## Densities of states near the Fermi level of crystals that contain selenium

GPAW calculations with SCAN gave the densities of states near the Fermi level of the 9 crystals that contain selenium tabulated below. The structures used here are those relaxed with rev-vdW-DF2. Mean atomic mass is derived from composition and is not a calculated result.

| crystal | mean atomic mass (u) | DOS within 0.2 eV of the Fermi level (states/eV per atom) |
|---|---|---|
| SnSe (NiAs type) | 98.8 | 0.155 |
| WPbSe4 (P2/m) | 117.8 | 0.308 |
| GeSe (NiAs type) | 75.8 | 0.132 |
| Ba2Ge2Se3S3 (C2/m) | 75.3 | 0.173 |
| ReWTe2Se2 (P3m1) | 130.5 | 0.536 |
| Ga2Ge2Se5 (P-3m1) | 75.5 | 0.144 |
| Mn2Ge2TeSe3 (Pm) | 77.5 | 0.072 |
| ReWSe4 (P-6m2) | 114.3 | 0.382 |
| SnTeSe (P3m1) | 108.4 | 0.504 |

Crystals with a higher mean atomic mass mostly have a higher density of states near the Fermi level. The tendency fails for Mn2Ge2TeSe3 compared with Ba2Ge2Se3S3: mean atomic mass 77.5 u against 75.3 u, yet density of states near the Fermi level 0.072 states/eV per atom against 0.173 states/eV per atom, so its density of states near the Fermi level is lower despite its higher mean atomic mass. The same reversal holds for WPbSe4 relative to SnTeSe: a higher mean atomic mass (117.8 u against 108.4 u) together with a lower density of states near the Fermi level (0.308 states/eV per atom against 0.504 states/eV per atom).